# Density and volume per atom for a set of crystals that contain silver

The table lists the density and volume per atom of 8 crystals that contain silver, calculated with SevenNet-0 in SevenNet. The column of mean atomic mass is derived from the formula of each crystal rather than calculated.

| crystal | structure | density (g/cm³) | volume per atom (Å³) | mean atomic mass (u) |
|---|---|---|---|---|
| AgPbOF | P4/nmm | 8.9 | 16.3 | 87.52 |
| NiAgO2 | Cmcm | 6.9 | 12.0 | 49.64 |
| Cu3Ag3Sn2 | Pmm2 | 9.2 | 17.0 | 93.96 |
| AgBiO2 | C2/m | 7.6 | 19.0 | 87.21 |
| Ag2BC | P-6m2 | 7.8 | 12.7 | 59.64 |
| FeAg2SnS4 | Fmm2 | 4.7 | 23.1 | 64.82 |
| Nb3Ag | Cmmm | 8.8 | 18.3 | 96.65 |
| KAgF3 | cubic perovskite | 4.0 | 16.9 | 40.79 |

The density ranges from 4.0 g/cm³ for KAgF3 to 9.2 g/cm³ for Cu3Ag3Sn2. There is a tendency for the density to be higher in crystals whose mean atomic mass is higher. AgBiO2 has a higher mean atomic mass than Ag2BC (87.21 u against 59.64 u), but its density is lower (7.6 g/cm³ against 7.8 g/cm³). For a crystal, density = (mean atomic mass) / (volume per atom). Using u for the mass and Å³ for the volume, the factor 1.6605 converts the result to g/cm³.